**Net spin moments per atom for crystals of three elements**

For 15 crystals of three elements, the table lists net spin moments per atom as calculated at the AM05 level in VASP. I took the structures from an earlier relaxation at the PBEsol level. The mean atomic mass column comes from the formula alone, not from the calculations.

| crystal | structure | net moment per atom (μB) | mean atomic mass (u) |
|---|---|---|---|
| Fe9Pd2Pt | P4/mmm | 2.10 | 75.9 |
| FeNi2Au | Pmma | 1.08 | 92.6 |
| ZrFe2Sn2 | I4/mmm | 1.02 | 88.1 |
| AlCo2O4 | spinel | 1.00 | 29.8 |
| K3FeF6 | Fm-3m | 0.50 | 28.7 |
| Co3Ag3Sn2 | P4mm | 0.46 | 92.2 |
| AlNi2O4 | spinel | 0.43 | 29.8 |
| VBO3 | R-3c | 0.40 | 21.9 |
| K3CoF6 | Fm-3m | 0.40 | 29.0 |
| ZrFe2Ge2 | I4/mmm | 0.38 | 69.6 |
| K2NiF4 | I4/mmm | 0.28 | 30.4 |
| AlRu2O4 | spinel | 0.15 | 41.9 |
| Fe2PtRu | P4/mmm | 0.00 | 102.0 |
| MnCoNi2 | Pmmm | 0.00 | 57.8 |
| FeCN2 | P-6m2 | 0.00 | 24.0 |

In this set, knowing the mean atomic mass of a crystal tells little about its net spin moment per atom.